The table lists the density and mean nearest-neighbour distance of 11 crystals of space group C2/m, calculated with PBE+U in SIESTA. The mean atomic mass needs no calculation, since it follows from each formula. Some of these crystals exist only on paper. Calculations like these cannot tell whether each of them can be made.

| crystal | mean atomic mass (u) | density (g/cm³) | mean nearest-neighbour distance (Å) |
|---|---|---|---|
| TaSbO5 | 54.67 | 6.29 | 1.953 |
| TaNbO5 | 50.55 | 5.94 | 1.944 |
| AlInCu2O4 | 41.61 | 5.57 | 1.927 |
| La2AlCu3O6 | 49.29 | 5.29 | 1.964 |
| TaPO5 | 41.70 | 5.28 | 1.606 |
| ScInCu2O4 | 43.86 | 5.25 | 1.947 |
| La2YCu3O6 | 54.45 | 5.14 | 1.986 |
| YAl2Cu3O6 | 35.79 | 4.95 | 1.928 |
| NaNiO2 | 28.42 | 4.59 | 2.038 |
| VZn2AsO7 | 33.51 | 4.46 | 1.807 |
| Ca2ZrTiO6 | 31.52 | 4.18 | 2.074 |

The density ranges from 4.18 g/cm³ for Ca2ZrTiO6 to 6.29 g/cm³ for TaSbO5. Density and mean atomic mass mostly change together, with higher densities going along with higher mean atomic masses. Compare AlInCu2O4 and La2YCu3O6. With 5.57 g/cm³, the density of AlInCu2O4 is higher than the 5.14 g/cm³ of La2YCu3O6, yet its mean atomic mass, 41.61 u, is lower than 54.45 u. Although the atoms of La2YCu3O6 are heavier than those of AlInCu2O4, La2YCu3O6 is less dense. The reason is its larger volume per atom, 17.6 Å³ compared with 12.4 Å³. Density is mean atomic mass divided by volume per atom, so the extra volume outweighs the extra mass. The mean density is 5.84 g/cm³ among the 3 crystals that contain tantalum and 4.93 g/cm³ among the others.